Calculated values of Young's modulus, bulk modulus and Debye temperature are given below for 12 crystals that contain magnesium. All calculations used SevenNet-0 and were run in SevenNet 0.13.0.

| crystal | structure | Young's modulus (GPa) | bulk modulus (GPa) | elastic Debye temperature (K) |
|---|---|---|---|---|
| Mg3Zr2O7 | Cmc2_1 | 178 | 136 | 584.8 |
| MgIn2Cd2SiO8 | Cm | 103 | 125 | 364.9 |
| MgZn3Cd2O6 | P31m | 88 | 114 | 340.0 |
| MgCo3O4 | Cm | 69 | 112 | 343.5 |
| Mg3SeO2 | P-3m1 | 137 | 111 | 519.1 |
| MgO | wurtzite | 115 | 109 | 577.3 |
| Mg2SeS | R-3m | 82 | 69 | 375.9 |
| Mg3P2 | P-3m1 | 75 | 67 | 437.7 |
| Mg3CdN | Pm-3m | 59 | 64 | 308.6 |
| MgAg | R-3m | 46 | 54 | 215.8 |
| MgCd4HgSeS5 | Cm | 38 | 49 | 192.3 |
| MgZnSn2As4 | Ama2 | 38 | 45 | 191.3 |

The Debye temperature hardly differs between Mg3Zr2O7 and MgO (584.8 K, 577.3 K), whereas the Young's modulus does (178 GPa, 115 GPa). On the whole, crystals with a higher Debye temperature also have a higher Young's modulus. Mg3P2 and MgIn2Cd2SiO8 are an exception: the Debye temperature of Mg3P2 is higher (437.7 K against 364.9 K), but its Young's modulus of 75 GPa is lower than that of MgIn2Cd2SiO8 (103 GPa). For the 6 entries that contain oxygen, the mean Young's modulus is 115 GPa. The remaining entries have a mean of 56 GPa. Whether each of these crystals can actually be prepared is not shown by such calculations, and some of them are purely hypothetical.